All entries are calculated values: the lattice parameter a and formation energy of 15 crystals of space group Pm-3, computed with PBEsol using VASP 6.6.1.

<table>
<tr><th>crystal</th><th>a (Å)</th><th>formation energy (eV/atom)</th></tr>
<tr><td>MgNb6In</td><td>5.2404</td><td>0.135</td></tr>
<tr><td>V6InSn</td><td>4.9043</td><td>0.011</td></tr>
<tr><td>Nb6AlBi</td><td>5.2308</td><td>-0.096</td></tr>
<tr><td>Nb6AlIn</td><td>5.2001</td><td>-0.098</td></tr>
<tr><td>Ta6GeSn</td><td>5.1941</td><td>-0.118</td></tr>
<tr><td>Al7Mo</td><td>5.0149</td><td>-0.153</td></tr>
<tr><td>V6FePd</td><td>4.6721</td><td>-0.182</td></tr>
<tr><td>V6FeNi</td><td>4.5996</td><td>-0.196</td></tr>
<tr><td>Nb6InSi</td><td>5.1615</td><td>-0.197</td></tr>
<tr><td>Hf6AlSn</td><td>5.4706</td><td>-0.213</td></tr>
<tr><td>Ti6InSn</td><td>5.1788</td><td>-0.260</td></tr>
<tr><td>V6FePt</td><td>4.6780</td><td>-0.336</td></tr>
<tr><td>Ti6AuIr</td><td>4.9918</td><td>-0.497</td></tr>
<tr><td>SrCaPt6O8</td><td>5.8076</td><td>-1.151</td></tr>
<tr><td>NaDyPd6O8</td><td>5.7209</td><td>-1.186</td></tr>
</table>

With 5.8076 Å, SrCaPt6O8 has the largest lattice parameter a of all entries, whereas the lattice parameter a of V6FeNi, 4.5996 Å, is the smallest. Within this set, the lattice parameter a gives no useful indication of the formation energy. The mean lattice parameter a is 4.6499 Å for the 3 crystals that contain iron and 5.2596 Å for all other crystals in the table. Replacing one element successively by those below it in its group raises the lattice parameter a at each step (V6FeNi 4.5996 Å, V6FePd 4.6721 Å, V6FePt 4.6780 Å).